## Calculated mean nearest-neighbour distance and transverse speed of sound of crystals of the CsCl type

For 12 crystals of the CsCl type, the mean nearest-neighbour distance and transverse speed of sound were obtained from PET-MAD-S 1.6 calculations in UPET and are collected in the following table.

```
crystal  mean nearest-neighbour distance (Å)  transverse speed of sound (km/s)
InI                                   3.6597                             1.230
LaHg                                  3.3776                             1.238
CsI                                   3.9838                             1.346
YHg                                   3.2180                             1.668
LaTe                                  3.4185                             1.737
LiLu                                  3.0779                             1.803
LaMg                                  3.4487                             1.951
YCd                                   3.2369                             2.212
ZrRu                                  2.8323                             2.603
GaRu                                  2.5965                             2.703
LiSc                                  3.0205                             3.312
LiMg                                  2.9706                             3.432
```

Among the crystals considered, CsI has the largest mean nearest-neighbour distance, at 3.9838 Å, while the smallest mean nearest-neighbour distance, 2.5965 Å, is obtained for GaRu. In most cases, the mean nearest-neighbour distance is smaller where the transverse speed of sound is higher. This tendency does not hold for LaMg and YHg. Although LaMg has the higher transverse speed of sound of the two (1.951 km/s against 1.668 km/s), its mean nearest-neighbour distance, 3.4487 Å, is larger than that of YHg, 3.2180 Å.